**Surface energy and mean nearest-neighbour distance of films that contain gallium**

Using GPAW 26.7.0 at the PBE level, the surface energy and mean nearest-neighbour distance were computed for 13 films that contain gallium, and the table below reports them.

```
crystal          crystal structure    film  surface energy (J/m²)  mean nearest-neighbour distance (Å)
GaBAs2(11-20)                 P3m1   7.4 Å                    0.3                                 2.20
AlGaS3(001)                   C2/m  13.8 Å                    0.6                                 2.30
AgGaS2(110)                  I-42d   8.2 Å                    0.3                                 2.33
Ga2AsP(100)                 Pmn2_1   7.9 Å                    0.6                                 2.40
Ga4InAs5(100)                 Imm2   8.3 Å                    0.5                                 2.50
AlGa2SbAs2(100)               Imm2   8.4 Å                    0.5                                 2.51
Ga2Co(001)                  P4/mmm   5.7 Å                    1.1                                 2.53
Ga2Te3(010)                     Cc   6.4 Å                    0.3                                 2.60
Ga3SbS4(100)                I4/mmm  13.7 Å                    0.1                                 2.62
MnGa(101)                   P4/mmm  13.1 Å                    1.3                                 2.63
GaAlSb2(11-20)                 R3m   4.4 Å                    0.4                                 2.64
HfGaAu(11-20)                P-6m2   8.9 Å                    1.5                                 2.73
GaSn(100)                    I-4m2  13.9 Å                    0.3                                 2.88
```

Sorting the table by mean nearest-neighbour distance does not bring the surface energy into any recognisable order. For AlGa2SbAs2(100) and Ga2Co(001), the mean nearest-neighbour distance is almost equal, at 2.51 Å and 2.53 Å, whereas the surface energy is clearly different, at 0.5 J/m² and 1.1 J/m². The highest surface energy in this set belongs to HfGaAu(11-20) (1.5 J/m²), and the lowest surface energy belongs to Ga3SbS4(100) (0.1 J/m²).